Here are the density of states near the Fermi level, volume per atom and formation energy I got for 15 crystals that contain silver. All values were calculated in VASP with PBEsol.

| crystal | structure | DOS within 0.2 eV of the Fermi level (states/eV per atom) | volume per atom (Å³) | formation energy (eV/atom) |
|---|---|---|---|---|
| SmAgO2 | P6_3/mmc | 1.264 | 17.10 | -2.066 |
| SrNiAgP2 | I-4m2 | 0.297 | 16.92 | -0.573 |
| ZrAgGe | I4/mmm | 0.285 | 17.93 | -0.561 |
| SrAl2Ag2 | I4/mmm | 0.510 | 21.74 | -0.248 |
| CuAgPdSn | Pm | 0.354 | 15.88 | -0.199 |
| Cu4AgS4 | P-3m1 | 0.245 | 16.36 | -0.190 |
| InAgAu2 | I-4m2 | 0.292 | 17.81 | -0.145 |
| Zr4CuAg | C2/m | 0.669 | 19.68 | -0.115 |
| AlAgAu5Sn | R3m | 0.286 | 17.58 | -0.104 |
| Cu3AgPt2 | P3m1 | 0.357 | 13.61 | -0.064 |
| AgPt | Pm | 0.596 | 15.62 | -0.007 |
| Ga4Ag3 | Amm2 | 0.321 | 17.23 | 0.016 |
| In6AgHg | P-6m2 | 0.397 | 24.01 | 0.037 |
| Ag3Sb | Pmm2 | 0.275 | 18.84 | 0.067 |
| Cu4Ag5 | I4/mmm | 0.276 | 14.40 | 0.090 |

In terms of density of states near the Fermi level, SmAgO2 was at the top with 1.264 states/eV per atom and Cu4AgS4 at the bottom with 0.245 states/eV per atom. The formation energy did not follow the density of states near the Fermi level in any clear way here.